Using FLEUR and LDA (VWN), the band gaps were calculated for 10 crystals that contain sulfur. The results are tabulated below. The geometries were taken from an earlier relaxation performed with PBEsol. Unlike the other columns, the mean atomic mass is obtained from the formula rather than from the calculations.

| crystal | structure | mean atomic mass (u) | band gap (eV) |
|---|---|---|---|
| FeNi3S8 | R-3 | 40.7 | 0.000 |
| CdS | wurtzite | 72.2 | 0.939 |
| RbLaS2 | R-3m | 72.1 | 2.441 |
| MgCd2SeS2 | Imm2 | 65.4 | 1.341 |
| SrPb3S4 | Pm-3m | 104.7 | 0.293 |
| Hg2TeS | R3m | 140.2 | 0.000 |
| CrReS4 | P2/m | 61.1 | 0.000 |
| Cd4Se3S | P-43m | 89.8 | 0.429 |
| K6SeS2 | I4/mmm | 42.0 | 2.062 |
| SrZrSO2 | P4/mmm | 48.6 | 1.858 |

Comparing the mean atomic mass with the band gap across the table reveals no consistent pattern. Although their mean atomic masses are almost equal, at 72.2 u and 72.1 u, CdS and RbLaS2 differ markedly in band gap: 0.939 eV against 2.441 eV.